**Computed band gaps for crystals of three elements**

This table gives calculated values, not measured ones: the band gaps of 6 crystals of three elements, obtained with r2SCAN in VASP 6.6.1. All calculations use structures relaxed beforehand with LDA. We take the mean atomic mass from the formula, not from the calculations.

```json
[
  {"crystal": "Al2AsP", "structure": "P3m1", "band gap (eV)": 2.1, "mean atomic mass (u)": 40.0},
  {"crystal": "W3MoO12", "structure": "I4mm", "band gap (eV)": 0.7, "mean atomic mass (u)": 52.5},
  {"crystal": "ZrSnS4", "structure": "Imma", "band gap (eV)": 0.7, "mean atomic mass (u)": 56.4},
  {"crystal": "ZnPtSi2", "structure": "P-3m1", "band gap (eV)": 0.0, "mean atomic mass (u)": 79.2},
  {"crystal": "Ga2InSb3", "structure": "Imm2", "band gap (eV)": 0.4, "mean atomic mass (u)": 103.3},
  {"crystal": "ZnHg3Se4", "structure": "P-43m", "band gap (eV)": 0.0, "mean atomic mass (u)": 122.9}
]
```

A higher mean atomic mass tends to go with a smaller band gap in this table. Counter to this tendency, the band gap of Ga2InSb3 (0.4 eV) is larger than that of ZnPtSi2 (0.0 eV), even though the mean atomic mass of Ga2InSb3 is higher (103.3 u vs 79.2 u).